Calculated lattice parameter a and density of crystals of space group Pm-3m that contain carbon

We calculate the lattice parameter a and density of 7 crystals of space group Pm-3m that contain carbon with revPBE in GPAW, and the table below gives the results. We add the mean atomic mass from the formula. It is not a result of the calculations.

```
crystal  mean atomic mass (u)   a (Å)  density (g/cm³)
MgNi3C                     42  3.8423              6.2
Ti4CN3                     31  4.2895              5.2
Y3PbC                      97  4.9405              6.7
Y3InC                      79  4.9443              5.4
Y3GaC                      70  4.8856              5.0
Hf4CN3                     96  4.5941             13.2
Zr4CN3                     52  4.6301              7.0
```

As a tendency, the table pairs a larger lattice parameter a with a higher mean atomic mass. Y3GaC and Hf4CN3 go against this tendency. The lattice parameter a of Y3GaC is larger (4.8856 Å against 4.5941 Å), yet its mean atomic mass is lower (70 u against 96 u). With almost equal lattice parameter a, 4.5941 Å for Hf4CN3 and 4.6301 Å for Zr4CN3, the two crystals still differ clearly in mean atomic mass (96 u and 52 u). Averaged over the 3 crystals that contain yttrium, the lattice parameter a is 4.9235 Å, against 4.3390 Å for the remaining crystals.

Because revPBE usually gives slightly larger volumes than measured, its densities are slightly too low.